Crystals that contain scandium: calculated density and mean nearest-neighbour distance

Calculations with PET-MAD-S 1.6 in UPET 0.3.1 provided the density and mean nearest-neighbour distance of 7 crystals that contain scandium, which are listed in the table below. The mean atomic mass requires no calculation, since it is determined by the formula alone.

```
crystal         structure  density (g/cm³)  mean atomic mass (u)  mean nearest-neighbour distance (Å)
ScAl2N3                Cm              3.4                    23                               1.9188
Sc2AlGaIn2N6           Pm              6.4                    42                               2.1576
ScGa2InN4            Imma              6.9                    44                               2.1586
Sc4AlGaIn4N10          Pm              6.4                    44                               2.2141
ScZrInC             P-6m2              5.9                    66                               2.5187
Lu2Sc2As3P         I4/mmm              6.8                    87                               2.7481
ScPt3          Cu3Au type             16.6                   158                               2.8151
```

A crystal with a higher mean atomic mass usually also has a higher density, with some exceptions. The comparison of ScZrInC with Sc2AlGaIn2N6 departs from the trend: the mean atomic mass is 66 u for ScZrInC and 42 u for Sc2AlGaIn2N6, but the density is 5.9 g/cm³ and 6.4 g/cm³, so ScZrInC has the lower value. ScZrInC has heavier atoms than Sc2AlGaIn2N6, yet it is less dense. Its volume per atom is 18.490 Å³ against 10.874 Å³, and this accounts for the difference. Of all entries, ScPt3 shows the highest density and ScAl2N3 the lowest, with values of 16.6 g/cm³ and 3.4 g/cm³.